Calculations with r2SCAN in VASP supply the formation energy, density, mean nearest-neighbour distance and minimum direct gap of 14 crystals that contain selenium, and these values make up the table below.

| crystal | structure | formation energy (eV/atom) | density (g/cm³) | mean nearest-neighbour distance (Å) | minimum direct gap (eV) |
|---|---|---|---|---|---|
| Ba4Y2ScSbSe10 | Cm | -1.9809 | 5.122 | 2.866 | 1.49 |
| Mg4Te2SeS | C2/m | -1.2126 | 4.274 | 2.758 | 1.04 |
| Mg6CdTe4Se3 | R3m | -1.1336 | 3.900 | 2.673 | 1.78 |
| Zr2Sn2SeS7 | Cm | -1.0634 | 4.121 | 2.555 | 0.61 |
| CdSeO4 | Pmn2_1 | -0.9993 | 5.192 | 1.753 | 3.02 |
| MgPbSeS | P3m1 | -0.9559 | 4.667 | 2.584 | 1.98 |
| MgZnTeSe | P3m1 | -0.8825 | 4.427 | 2.582 | 1.00 |
| BaAg2GeSe3S | Cm | -0.8653 | 5.528 | 2.508 | 1.01 |
| Cd4TeSe2S | Pm | -0.6931 | 5.407 | 2.631 | 0.73 |
| ZnCdPbSe3 | P3m1 | -0.6251 | 5.795 | 2.619 | 1.66 |
| Ag2HgSiTeSe3 | Cm | -0.2636 | 6.186 | 2.462 | 0.32 |
| Ag3AsSe3 | R3c | -0.1370 | 6.306 | 2.486 | 1.44 |
| Ge5Te2Se3 | R-3m | -0.0727 | 5.946 | 2.857 | 0.29 |
| In4SeC2S | I-4 | 0.0061 | 5.759 | 2.305 | 0.79 |

The density is highest for Ag3AsSe3, which reaches 6.306 g/cm³, and lowest for Mg6CdTe4Se3, which has 3.900 g/cm³. A higher density is generally accompanied by a higher formation energy in this table. Consider, as a counterexample, Ba4Y2ScSbSe10 and Zr2Sn2SeS7. The density is 5.122 g/cm³ for Ba4Y2ScSbSe10 and 4.121 g/cm³ for Zr2Sn2SeS7, whereas the formation energy is -1.9809 eV/atom and -1.0634 eV/atom, so the formation energy of Ba4Y2ScSbSe10 is lower despite its higher density. A comparison of Ba4Y2ScSbSe10 and CdSeO4 is instructive. Their densities nearly coincide, at 5.122 g/cm³ and 5.192 g/cm³, while their formation energies are -1.9809 eV/atom and -0.9993 eV/atom.